**Crystals that contain zirconium: linear thermal expansion coefficient at 300 K, volume per atom, heat capacity at 300 K and Grüneisen parameter**

The linear thermal expansion coefficient at 300 K, volume per atom, heat capacity at 300 K and Grüneisen parameter below are computed values. We got them with PET-OMAD-S in UPET, for 6 crystals that contain zirconium.

```
crystal            linear thermal expansion at 300 K (×10⁻⁶/K)  volume per atom (Å³)  isobaric heat capacity at 300 K (J/(K·mol of atoms))  Grüneisen parameter at 300 K
ZrInN2 (P4/mmm)                                           10.8                  12.4                                                  21.5                           2.2
ZrO2 (P4_2/nmc)                                           10.4                  11.1                                                  19.4                           1.9
ZrTi2Os3 (P-3m1)                                           6.6                  15.3                                                  23.4                           1.7
ScZrCo4Si4 (Cmmm)                                          8.1                  13.2                                                  21.4                           1.6
Zr3HfC4 (Pm-3m)                                            4.6                  12.6                                                  19.2                           1.2
Sc2ZrB6 (R-3m)                                             5.5                   9.9                                                  16.4                           1.2
```

Now compare the heat capacity at 300 K with the volume per atom. A higher heat capacity at 300 K mostly comes with a larger volume per atom. But look at ZrInN2 and ScZrCo4Si4. ZrInN2 has the higher heat capacity at 300 K, 21.5 J/(K·mol of atoms) against 21.4 J/(K·mol of atoms). Yet its volume per atom is smaller: 12.4 Å³ against 13.2 Å³. For the volume per atom, the two ends are ZrTi2Os3 at 15.3 Å³ and Sc2ZrB6 at 9.9 Å³.